The table lists the volume per atom and minimum optical phonon frequency of 10 crystals of space group Pmm2, calculated with SevenNet-l3i5 in SevenNet 0.13.0.

```
crystal,volume per atom (Å³),min. optical phonon at Γ (cm⁻¹)
Zr2HfVN4,11.4,104
HfTi2WSi4,15.7,82
Zr3NbO8,11.6,70
Ti2TaMoSi4,15.2,67
Co3RhRu4,12.9,67
Li2TiTa,17.3,60
CdHgTeSe,33.5,23
ScTaPb2O6,14.2,-66
TaVN2,10.0,-78
BaZr2GeO6,15.2,-186
```

The largest volume per atom in the table is found for CdHgTeSe (33.5 Å³), the smallest for TaVN2 (10.0 Å³). Within this set of crystals, the minimum optical phonon frequency cannot be inferred from the volume per atom, since no clear connection between the two is present.

Imaginary frequencies are reported as negative numbers in this table. Where such a value appears, the structure is not stable in this form. Whether each of these crystals can actually be made is not established by such calculations, and some are known only on paper.